For 13 crystals of space group P-43m that contain sulfur we collect here the elastic constant C12 and lattice parameter a, obtained from calculations with PBEsol in GPAW.

| crystal | C12 (GPa) | a (Å) |
|---|---|---|
| Cs4SnS4 | 9 | 6.924 |
| Rb4SnS4 | 9 | 6.672 |
| K4SnS4 | 12 | 6.438 |
| NbAg3S4 | 12 | 5.932 |
| NbCu3S4 | 15 | 5.435 |
| Tl4SnS4 | 24 | 6.341 |
| Mn4Se3S | 31 | 5.728 |
| Mg4Se3S | 45 | 5.864 |
| Cd3HgS4 | 56 | 5.837 |
| ZnCd3S4 | 58 | 5.699 |
| Zn3CdS4 | 63 | 5.472 |
| Ag4SO | 69 | 5.004 |
| Cu4SO | 97 | 4.554 |

The 4 crystals that contain tin have a mean elastic constant C12 of 14 GPa, the others one of 50 GPa. As a rule, crystals with a higher elastic constant C12 tend to have a smaller lattice parameter a, though the tendency is not strict. A counterexample is provided by Cd3HgS4 and NbCu3S4. With an elastic constant C12 of 56 GPa, Cd3HgS4 lies above NbCu3S4 at 15 GPa, but its lattice parameter a, at 5.837 Å, is larger than the 5.435 Å found for NbCu3S4.